For 21 crystals that contain tellurium, the table gives the density and volume per atom obtained from PET-OMAD-S calculations in UPET. Unlike the other columns, the mean atomic mass comes from the formula rather than from the calculations.

| crystal | structure | density (g/cm³) | mean atomic mass (u) | volume per atom (Å³) |
|---|---|---|---|---|
| Ti5Te2Se2 | C2/m | 6.4 | 72.5 | 18.923 |
| Zn3TeS2 | Cmc2_1 | 4.9 | 64.6 | 21.788 |
| NaScTeS | P2/m | 4.3 | 56.9 | 22.143 |
| Mg4Te2SeS | P4/mmm | 4.3 | 57.9 | 22.498 |
| Ge2TeS | Cm | 5.5 | 76.2 | 23.055 |
| AgTe3 | Im-3m | 7.4 | 122.7 | 27.369 |
| ZnHgTeSe | P3m1 | 6.9 | 118.1 | 28.294 |
| SnPbTeS | P4/mmm | 7.0 | 121.4 | 28.781 |
| GeBi2Te2S2 | I-4m2 | 6.6 | 115.7 | 28.990 |
| In2Te | CdI2 type | 6.7 | 119.1 | 29.550 |
| ZnCd3Te2Se2 | Pm | 5.7 | 102.0 | 29.551 |
| Rb2TeCl6 | Fm-3m | 3.2 | 56.8 | 29.618 |
| InCuTe2 | P-4m2 | 6.0 | 108.4 | 29.773 |
| HgTe | P3_121 | 9.1 | 164.1 | 29.866 |
| Mg4Te3Se | P3m1 | 3.7 | 69.9 | 31.430 |
| Na6TeC | Pmmm | 1.8 | 34.7 | 31.655 |
| Cd5Te3Se2 | Cm | 5.8 | 110.3 | 31.663 |
| Al2CdTe4 | P-42m | 5.1 | 96.7 | 31.669 |
| Mg2CdWTe6 | Fm-3m | 5.7 | 111.0 | 32.395 |
| SnBi2Te4 | I-4m2 | 7.3 | 149.6 | 33.920 |
| Na2NbAg4BiTe8 | Amm2 | 5.5 | 112.5 | 34.234 |

The density ranges from 1.8 g/cm³ for Na6TeC to 9.1 g/cm³ for HgTe. Taken over the whole table, a higher mean atomic mass is mostly found together with a higher density.

An exception is Ti5Te2Se2 against Na2NbAg4BiTe8: Ti5Te2Se2 has the higher density of the two (6.4 g/cm³ against 5.5 g/cm³), yet its mean atomic mass of 72.5 u is lower than that of Na2NbAg4BiTe8 (112.5 u). In spite of the heavier atoms of Na2NbAg4BiTe8, each one takes up 34.234 Å³ against 18.923 Å³ in Ti5Te2Se2, and this makes Na2NbAg4BiTe8 the less dense crystal.